**Calculated formation energy and density of crystals of three elements**

I calculated the formation energy and density of 13 crystals of three elements with MS0, using VASP, and put the results in the table below. The average atomic mass is fixed by the formula, so it doesn't depend on the calculations.

```
crystal            formation energy (eV/atom)  mean atomic mass (u)  density (g/cm³)
LiScO2 (P6_3/mmc)                      -3.078                  21.0             2.78
Si4CN3 (Cmmm)                           0.564                  20.8             3.80
TiNiSi4 (R-3m)                         -0.183                  36.5             4.15
Cu3PS4 (I-42m)                         -0.253                  43.7             4.24
Ga3AsP2 (Imm2)                         -0.411                  57.7             4.52
TiSnO4 (I-4m2)                         -2.517                  38.4             5.01
Ni3PdSi8 (Pm-3m)                       -0.128                  42.3             5.10
CaCuSb (P6_3/mmc)                      -0.705                  75.1             5.34
YGaO3 (R-3c)                           -2.870                  41.3             6.22
TaNiSi4 (R-3m)                         -0.010                  58.7             6.66
LaGaO3 (R-3c)                          -2.887                  51.3             7.18
Au3PS4 (I-42m)                          0.142                  93.8             7.52
Ta6As5P (P-62m)                        -0.595                 124.3            12.32
```

In this set, the mean atomic mass and the formation energy don't seem to be connected in any obvious way. The 4 crystals that contain oxygen have a mean formation energy of -2.838 eV/atom, the others one of -0.175 eV/atom. The formation energy ranges from -3.078 eV/atom for LiScO2 up to 0.564 eV/atom for Si4CN3.